Mean nearest-neighbour distance and density across crystals of space group Cmcm

Using SevenNet and SevenNet-0, the mean nearest-neighbour distance and density were calculated for 15 crystals of space group Cmcm, as listed in the table below. The column for the mean atomic mass is taken from the formula rather than from the calculations.

| crystal | mean nearest-neighbour distance (Å) | mean atomic mass (u) | density (g/cm³) |
|---|---|---|---|
| Ir2W | 2.7180 | 189.43 | 21.143 |
| HfNi | 2.6395 | 118.59 | 12.116 |
| HfGe2 | 2.7005 | 107.92 | 9.863 |
| YRe2SiC | 2.2111 | 100.28 | 10.570 |
| Hf3Ni2Si3 | 2.4605 | 92.14 | 9.995 |
| NiCu2Sn | 2.5912 | 76.12 | 9.172 |
| CeNiSi2 | 2.5040 | 63.75 | 6.241 |
| BiPO4 | 1.6928 | 50.66 | 6.075 |
| NiAgO2 | 1.9555 | 49.64 | 6.855 |
| Ga2O3 | 1.9673 | 37.49 | 6.469 |
| TiMoB3 | 1.9938 | 35.25 | 6.188 |
| CuSeO4 | 1.7293 | 34.42 | 4.518 |
| MgSeO4 | 1.7304 | 27.88 | 3.623 |
| ZnAl2O4 | 1.9289 | 26.19 | 4.835 |
| CrPO4 | 1.6177 | 24.49 | 3.755 |

The largest mean nearest-neighbour distance belongs to Ir2W, and the smallest to CrPO4. Crystals with a higher mean atomic mass mostly have a larger mean nearest-neighbour distance as well. BiPO4 does not fit this tendency. Its mean atomic mass is higher than that of TiMoB3 (50.66 u against 35.25 u), yet its mean nearest-neighbour distance is smaller (1.6928 Å against 1.9938 Å).